# Computed band gaps of selected crystals that contain indium

The following table gives calculated band gaps for 18 crystals that contain indium. The calculations used G0W0@PBE and were carried out with VASP. Prior to these calculations, all structures had been relaxed using PBEsol. The mean atomic mass is determined by the formula and is therefore independent of the method used.

```
crystal              band gap (eV)  mean atomic mass (u)
GaInBN3 (Cm)                  2.25                  39.6
ScInO3 (R3c)                  4.22                  41.6
InAsO4 (I4_1/a)               2.81                  42.3
InAlN2 (I-42d)                2.39                  42.5
InGaZnO4 (R3m)                2.82                  44.8
Sc2GaInS6 (Cm)                2.51                  46.7
ScInN2 (R3m)                  1.97                  46.9
AlGaInP3 (P3m1)               1.89                  50.7
YGaInN3 (Cm)                  2.59                  52.6
GaInN2 (Cm)                   1.06                  53.1
CsRbLiInCl6 (F-43m)           5.38                  55.3
AlGa2InAsP3 (Pm)              1.66                  56.1
AlGaIn2P4 (P-42m)             1.91                  56.3
YInN2 (P3m1)                  1.07                  57.9
Al2GaInAs3P (Amm2)            1.26                  61.8
Al2In2SbP3 (Amm2)             1.22                  62.3
Al2InAs3 (Imm2)               1.89                  65.6
InI (Cmcm)                    1.52                 120.9
```

The band gap ranges from 1.06 eV for GaInN2 to 5.38 eV for CsRbLiInCl6. The band gap and the mean atomic mass broadly move in opposite directions: where the band gap is larger, the mean atomic mass is usually lower. CsRbLiInCl6 and GaInBN3 run against the tendency: with a band gap of 5.38 eV against 2.25 eV, CsRbLiInCl6 has the larger band gap, whereas its mean atomic mass, 55.3 u against 39.6 u, is higher. Al2InAs3 and GaInN2 also do not follow the tendency. The band gap of Al2InAs3 is 1.89 eV and that of GaInN2 is 1.06 eV, so Al2InAs3 has the larger band gap. Its mean atomic mass, however, is 65.6 u, which is higher than the 53.1 u of GaInN2. The mean band gap is 3.28 eV for the 3 crystals that contain oxygen and 2.04 eV for the rest of the table.